The table below lists the band gap, mean nearest-neighbour distance and formation energy of 7 crystals of space group Fm-3m that contain germanium, which I calculated with PBE in GPAW 26.7.0. I note that PBE usually gives band gaps smaller than those measured.

| crystal | band gap (eV) | mean nearest-neighbour distance (Å) | formation energy (eV/atom) |
|---|---|---|---|
| Sr2OsGeO6 | 0.000 | 2.0938 | -1.866 |
| Sr2TiGeO6 | 2.728 | 2.0947 | -2.672 |
| Sr2ZrGeO6 | 4.069 | 2.1185 | -2.772 |
| Cs2GeF6 | 5.993 | 2.1603 | -2.770 |
| ScTaGe2S6 | 0.000 | 2.6081 | -0.372 |
| Cs2GePbCl6 | 1.561 | 2.9270 | -1.478 |
| BaSrGe6 | 0.000 | 3.2324 | -0.083 |

In general, the band gap is smaller where the formation energy is higher, though not in every case. The tendency does not hold for Cs2GeF6 and Sr2ZrGeO6. The formation energy of Cs2GeF6 is higher (-2.770 eV/atom, against -2.772 eV/atom for Sr2ZrGeO6). Its band gap is larger (5.993 eV, against 4.069 eV).